This table covers 12 crystals of three elements. For each, the formation energy and mean nearest-neighbour distance were computed with r2SCAN. The unnamed code was used.

```
crystal   structure  formation energy (eV/atom)  mean nearest-neighbour distance (Å)
Cu3AuSn4      P-3m1                       -0.03                                 2.62
Zr3Nb3C4       P3m1                       -0.64                                 2.22
ZrTiSi2      P2_1/m                       -0.86                                 2.54
In2TeS         Fmmm                       -0.46                                 2.83
ZnPb2H6      I4/mmm                        0.38                                 2.05
GaInF6          R-3                       -2.86                                 1.91
Hf2TaSi2     P4/mbm                       -0.84                                 2.57
BSbN2           R3m                        0.38                                 1.73
Lu3ZrS4       Pm-3m                       -1.96                                 2.67
BaSrO4         Pmmn                       -2.08                                 1.87
MgZnS2        I-42d                       -1.32                                 2.37
ZrGe2O6       P-31m                       -2.44                                 1.91
```

The formation energy and the mean nearest-neighbour distance are not related in any clear way here. At the top of the range in mean nearest-neighbour distance stands In2TeS, with 2.83 Å. At the bottom stands BSbN2, with 1.73 Å.